# Formation energy, maximum zone-centre phonon frequency without LO shift, band gap and minimum optical phonon frequency for crystals that contain zinc

Here are formation energy, maximum zone-centre phonon frequency without LO shift, band gap and minimum optical phonon frequency for 9 crystals that contain zinc. The calculations used vdW-DF-cx and were carried out in SIESTA 5.4.2.

| crystal | structure | formation energy (eV/atom) | max. phonon at Γ, no LO shift (cm⁻¹) | band gap (eV) | min. optical phonon at Γ (cm⁻¹) |
|---|---|---|---|---|---|
| MgZnO2 | P4/mmm | -2.2523 | 489 | 1.618 | 176.96 |
| Zn2NiCu | Pmmm | -0.2061 | 261 | 0.000 | 151.63 |
| ZnGeN2 | R3m | -0.3372 | 753 | 0.000 | 122.46 |
| MgZnSe2 | P3m1 | -0.9445 | 298 | 1.746 | 55.56 |
| TiZnCu2Se4 | I-42m | -0.4949 | 316 | 0.459 | 40.08 |
| CaZnTeSe | R3m | -1.0163 | 237 | 1.764 | 34.94 |
| ZnCdSnO4 | Pmma | -1.5520 | 663 | 0.317 | -28.15 |
| ZnGeN2 | P-6m2 | 0.5078 | 661 | 0.000 | -237.49 |
| ZnSiN2 | P-6m2 | 0.1623 | 718 | 0.000 | -242.02 |

A higher formation energy tends to go with a smaller band gap. MgZnSe2 and ZnCdSnO4 are one exception to this. The formation energy of MgZnSe2 is higher (-0.9445 eV/atom against -1.5520 eV/atom). Its band gap is larger (1.746 eV against 0.317 eV).

Phonon frequencies below zero in this table are imaginary frequencies written as negative numbers. Such a frequency shows that the structure is not stable as given.